The table holds 10 point defects in crystals that contain tin. It lists their gap between filled and empty levels and maximum atomic spin moment. GPAW was used to compute these with HSE06@PBE. A separate relaxation with PBE gave the crystal structures.

<table>
<tr><th>crystal</th><th>crystal structure</th><th>defect</th><th>gap between filled and empty levels (eV)</th><th>max. spin moment of an atom (μB)</th></tr>
<tr><td>LiSnCl3</td><td>R3c</td><td>Mg-doped, cell of 30 atoms</td><td>1.3</td><td>0.24</td></tr>
<tr><td>CdMoSnO6</td><td>P312</td><td>H interstitial, cell of 28 atoms</td><td>0.6</td><td>0.30</td></tr>
<tr><td>Sr2SnS4</td><td>Ama2</td><td>Sr vacancy (6-fold site), cell of 27 atoms</td><td>1.0</td><td>0.25</td></tr>
<tr><td>SnSe2</td><td>I-42d</td><td>As-doped, cell of 30 atoms</td><td>1.3</td><td>0.29</td></tr>
<tr><td>SnS2</td><td>Fd-3m</td><td>Sn vacancy, cell of 47 atoms</td><td>1.0</td><td>0.32</td></tr>
<tr><td>Mg2GeSnN4</td><td>Pc</td><td>12.5% C</td><td>1.4</td><td>0.22</td></tr>
<tr><td>Na6Sn2S7</td><td>C2/c</td><td>Nb-doped, cell of 30 atoms</td><td>0.6</td><td>0.44</td></tr>
<tr><td>Mg2SiSnN4</td><td>I-4</td><td>Mg vacancy (site 1 of 2), cell of 31 atoms</td><td>1.7</td><td>0.18</td></tr>
<tr><td>Rb2CaSnCl6</td><td>R3</td><td>Sr-doped, cell of 30 atoms</td><td>1.9</td><td>0.26</td></tr>
<tr><td>HfSnSe2S2</td><td>C2</td><td>Al-doped, cell of 30 atoms</td><td>1.3</td><td>0.19</td></tr>
</table>

Crystals with a larger maximum atomic spin moment mostly have a smaller gap between filled and empty levels. This is a tendency, not a strict rule. Sr-doped Rb2CaSnCl6 and Al-doped HfSnSe2S2 go against this tendency. Sr-doped Rb2CaSnCl6 has the larger maximum atomic spin moment, 0.26 μB against 0.19 μB. Yet its gap between filled and empty levels is larger, 1.9 eV against 1.3 eV.